## Crystals of space group P-3m1 and their calculated mean nearest-neighbour distance and longitudinal speed of sound

For 14 crystals of space group P-3m1, the mean nearest-neighbour distance and longitudinal speed of sound listed in the table are results of calculations carried out with SevenNet at the SevenNet-l3i5 level.

```
crystal     mean nearest-neighbour distance (Å)  longitudinal speed of sound (km/s)
SnPb2TeSe2                                 3.11                               3.138
LuGa2InO6                                  2.01                               6.049
Hf4Al2CN                                   2.43                               4.728
Al2Co9Ge                                   2.52                               5.280
PdRu                                       2.69                               5.059
CuAu5Sn6                                   2.81                               2.900
Nb7CrN8                                    2.22                               7.480
LiMg2Au                                    2.78                               3.159
Ba2CaTa3O9                                 2.21                               5.790
Al3CuPt                                    2.49                               4.845
HfTaC2                                     2.31                               5.990
TaCrN2                                     2.09                               6.163
ScInCu2O4                                  1.93                               5.741
In3CuAu2                                   2.74                               2.865
```

Taken together, the entries show the longitudinal speed of sound falling as the mean nearest-neighbour distance grows in most cases, so that a larger mean nearest-neighbour distance mostly goes with a lower longitudinal speed of sound. A counterexample is provided by Nb7CrN8, whose mean nearest-neighbour distance is larger than that of ScInCu2O4 (2.22 Å against 1.93 Å) while its longitudinal speed of sound is higher (7.480 km/s against 5.741 km/s). Those 3 crystals in the table that contain gold show a mean longitudinal speed of sound of 2.975 km/s, the rest one of 5.478 km/s. These calculations leave open whether each of the crystals can be made, and several of them have so far existed only on paper.